Calculated minimum direct gap, density and mean nearest-neighbour distance of crystals that contain chlorine

Below are calculated values for 6 crystals that contain chlorine. The table gives the minimum direct gap, density and mean nearest-neighbour distance, computed with PBEsol+D3(BJ) in VASP. The formula alone gives the mean atomic mass. No calculation was needed for it.

```
crystal       structure  minimum direct gap (eV)  density (g/cm³)  mean atomic mass (u)  mean nearest-neighbour distance (Å)
NaCl          rock salt                     5.24             2.34                    29                               2.7454
MgCl2          P6_3/mmc                     3.95             2.13                    32                               2.3947
KCdCClO3          P-6m2                     1.56             3.71                    35                               1.8700
CdCl2              R-3m                     3.63             4.32                    61                               2.6162
LaBi2ClO4        P4/mmm                     1.36             8.10                    82                               2.3979
Cs2Pb2Br3Cl3       R-3m                     1.43             4.68                   103                               3.0571
```

In general, a higher mean atomic mass goes with a higher density. MgCl2 and NaCl go against this. MgCl2 has a higher mean atomic mass (32 u against 29 u), yet its density is lower (2.13 g/cm³ against 2.34 g/cm³). The atoms of MgCl2 are heavier than those of NaCl. Still, MgCl2 has the lower density. The reason is its volume per atom: 24.77 Å³ against 20.69 Å³. The density ranges from 2.13 g/cm³ for MgCl2 to 8.10 g/cm³ for LaBi2ClO4.